For 20 crystals of space group Cm that contain phosphorus, the formation energies were calculated with PBEsol. The calculations were done in GPAW. The table shows the results. The calculations did not produce the mean atomic mass. It was worked out from the formula. The calculations say nothing about whether a crystal can be made. Some of the crystals in this list are only on paper.

| crystal | mean atomic mass (u) | formation energy (eV/atom) |
|---|---|---|
| Ta5NbAs2P4 | 105.9 | -0.90 |
| Au5PS4Cl2 | 101.2 | -0.05 |
| In4Sb2AsP | 101.1 | -0.11 |
| In5Sb2As2P | 99.8 | -0.14 |
| Ta2BiPTe4O4 | 98.0 | -1.10 |
| Ta3Nb3As2P4 | 91.3 | -0.94 |
| AlIn3Sb2P2 | 84.6 | -0.14 |
| MnCdPI | 81.3 | -0.08 |
| Sb4AsPS4 | 72.1 | -0.19 |
| Ge4P2IBr | 69.9 | -0.09 |
| TaNb2VP4 | 67.7 | -1.02 |
| K4AgAuP2 | 65.4 | -0.41 |
| Al2In4AsPN4 | 56.3 | -0.21 |
| AlIn2PN2 | 52.6 | -0.25 |
| Al2AsP | 40.0 | -0.50 |
| CuAgSi4P6 | 39.1 | -0.17 |
| Al6AsP5 | 32.6 | -0.55 |
| AlBPN | 20.7 | -0.38 |
| Al2B4P3N3 | 19.3 | -0.49 |
| B5P4N | 19.2 | -0.39 |

In this table, the mean atomic mass and the formation energy are not clearly related. A mean formation energy of -0.99 eV/atom is found for the 4 crystals that contain tantalum. The remaining crystals give a mean of -0.26 eV/atom.